### Crystals that contain cobalt and their computed formation energy and mean nearest-neighbour distance

For 15 crystals that contain cobalt, the following table gives the formation energy and mean nearest-neighbour distance. These values come from calculations with rev-vdW-DF2, carried out in VASP 6.6.1. The mean atomic mass given in the table is not a result of the calculations but follows directly from the chemical formula.

| crystal | structure | formation energy (eV/atom) | mean nearest-neighbour distance (Å) | mean atomic mass (u) |
|---|---|---|---|---|
| CoNiN2Cl2 | Amm2 | 0.22 | 1.938 | 36 |
| CoRuSb2O6 | P4mm | -1.02 | 1.989 | 50 |
| CoIrSb2O6 | P4mm | -0.89 | 2.026 | 59 |
| Na2Co3F8 | R-3m | -2.10 | 2.077 | 29 |
| LaCoSO2 | Pmm2 | -1.97 | 2.081 | 52 |
| Co3Ag2F8 | R-3m | -1.50 | 2.097 | 42 |
| CoCl3 | P6_3/mcm | -0.77 | 2.239 | 41 |
| CoBiS3 | P4mm | -0.29 | 2.315 | 73 |
| CrCoS2Br2 | P2_1/m | -0.73 | 2.338 | 56 |
| CoBr3 | P6_3/mcm | -0.62 | 2.394 | 75 |
| Co3Ni2Cu | P-3m1 | 0.01 | 2.462 | 60 |
| NbCoSe4 | P-6m2 | -0.52 | 2.497 | 78 |
| Sr3Co2S5Cl2 | I4/mmm | -1.50 | 2.545 | 51 |
| CoTe2 | CdI2 type | -0.22 | 2.545 | 105 |
| CoBi2Te4 | R-3m | -0.06 | 2.888 | 141 |

The two ends of the table in mean nearest-neighbour distance are CoBi2Te4, with 2.888 Å, and CoNiN2Cl2, with 1.938 Å, the former having the largest mean nearest-neighbour distance and the latter the smallest mean nearest-neighbour distance. If we order the crystals by mean nearest-neighbour distance, we see that those with a larger mean nearest-neighbour distance mostly also have a higher mean atomic mass, though not in every case. A counterexample is provided by Sr3Co2S5Cl2, whose mean nearest-neighbour distance of 2.545 Å is larger than the 2.315 Å of CoBiS3, while its mean atomic mass (51 u) is nevertheless lower than the 73 u of CoBiS3.